**Crystals that contain indium: calculated minimum direct gaps**

The minimum direct gaps of 6 crystals that contain indium have been calculated with LDA, using VASP. The results are collected in the following table. Relaxation of the crystal structures was carried out earlier with r2SCAN. The mean atomic mass in the table is not a result of the calculations but follows from the formula.

| crystal | minimum direct gap (eV) | mean atomic mass (u) |
|---|---|---|
| Ga2In2AsP3 (R3m) | 0.316 | 67.1 |
| InAgS2 (Pna2_1) | 0.359 | 71.7 |
| YIn4N5 (C2/m) | 0.545 | 61.8 |
| In2O3 (Ia-3) | 1.036 | 55.5 |
| LaYIn2O6 (P4/mmm) | 1.987 | 55.3 |
| LiInS2 (I-42d) | 2.040 | 46.5 |

A tendency is seen for the minimum direct gap to fall as the mean atomic mass rises: a higher mean atomic mass mostly goes with a smaller minimum direct gap. An exception is found in InAgS2 and Ga2In2AsP3: the mean atomic mass of InAgS2 is higher (71.7 u against 67.1 u), yet its minimum direct gap is larger (0.359 eV against 0.316 eV). For LiInS2 a minimum direct gap of 2.040 eV was obtained, the largest in the set, and for Ga2In2AsP3 one of 0.316 eV, the smallest.